For 10 films with (100) faces, I ran PBEsol calculations in GPAW 26.7.0 and collected the work function and density of states near the Fermi level in the table below. All geometries come from an earlier relaxation with LDA.

```
crystal            crystal structure                     film  work function (eV)  DOS within 0.2 eV of the Fermi level (states/eV per atom)
Ta5W7Mo2(100)                      –  11 Å, Mo at the surface                 4.1                                                       1.22
CoAuPb4(100)                    I422                   13.8 Å                 3.7                                                       0.67
Ti3Ir3Se2O10(100)                  –  10 Å, Se at the surface                 5.8                                                       0.60
TiIrO4(100)                        –   10 Å, O at the surface                 5.9                                                       0.58
ZrPtSi2(100)                  Pmn2_1                    6.1 Å                 4.3                                                       0.50
Sn(100)                     I4_1/amd                   17.3 Å                 4.1                                                       0.48
Si2GeC(100)                   Pmn2_1                    5.0 Å                 4.8                                                       0.45
InPd2As(100)                  Pmn2_1                    7.1 Å                 4.7                                                       0.44
MgSn(100)                       Pmmn                   10.6 Å                 3.8                                                       0.43
NiSi(100)                       Pnma                   10.1 Å                 4.9                                                       0.42
```

NiSi(100) sits at the low end with a density of states near the Fermi level of 0.42 states/eV per atom, and Ta5W7Mo2(100) at the high end with 1.22 states/eV per atom. The work function does not follow the density of states near the Fermi level in any clear way across these crystals.